Calculated volume per atom and formation energy of crystals that contain indium

I computed the volume per atom and formation energy of 14 crystals that contain indium at the PBE level with Quantum ESPRESSO, and the table below summarizes the values.

```
crystal      structure  volume per atom (Å³)  formation energy (eV/atom)
In2CuSn           P3m1                23.539                        0.11
In3Au5Se4         C2/m                27.006                       -0.07
Ga3In2Sb5          R3m                32.504                       -0.13
GaIn4Sb3P2         R3m                30.933                       -0.14
LiMg2In2Ni3      P-4m2                15.375                       -0.21
In4As3P             Cm                28.782                       -0.24
AlIn4As2P3         R3m                26.403                       -0.29
Al2InN3         I4/mmm                10.203                       -0.48
La2InAgSb4       P-4m2                28.152                       -0.65
In2Cu2O5      P6_3/mmc                13.094                       -0.93
Hf3InN4          Pm-3m                12.183                       -1.09
Y3InN4            R-3m                14.283                       -1.22
Cr2InBiO6           R3                12.245                       -1.54
TiInO3             R3c                11.810                       -2.13
```

The lowest formation energy in this set is that of TiInO3 (-2.13 eV/atom), and the highest is that of In2CuSn (0.11 eV/atom). As a rule, though with some exceptions, I find a larger volume per atom for crystals whose formation energy is higher. For In2CuSn and In4As3P, the trend is reversed: In2CuSn has the higher formation energy of the two (0.11 eV/atom and -0.24 eV/atom), but the volume per atom of In2CuSn (23.539 Å³) is smaller than that of In4As3P (28.782 Å³). The mean formation energy is -1.53 eV/atom among the 3 crystals that contain oxygen and -0.40 eV/atom among the others.